## Comparison of crystals of space group P2_1/c by band gaps

Runs with PBE0 in VASP give the band gaps of 11 crystals of space group P2_1/c shown below. A prior relaxation with PBE supplies the structures used here. Mean atomic masses come from the chemical formulas, not from the calculations.

| crystal | mean atomic mass (u) | band gap (eV) |
|---|---|---|
| Mg3N2O8 | 17.61 | 7.9 |
| Mg3P2O8 | 20.22 | 7.7 |
| Mg3As2O8 | 26.98 | 6.3 |
| SiGeO4 | 27.45 | 5.4 |
| ZnGeN2 | 41.51 | 3.5 |
| HfSiO4 | 45.10 | 5.5 |
| La2ScInO6 | 53.36 | 5.8 |
| GeSnN2 | 54.84 | 2.5 |
| AgP2 | 56.61 | 2.0 |
| HfO2 | 70.16 | 6.3 |
| BaGa2As2 | 85.32 | 2.4 |

Sorting by mean atomic mass roughly reverses the order by band gap: the higher the mean atomic mass, the smaller the band gap, on the whole. Compare HfO2 with ZnGeN2: the mean atomic mass of HfO2 is higher at 70.16 u (against 41.51 u), but its band gap of 6.3 eV is larger than the 3.5 eV of ZnGeN2.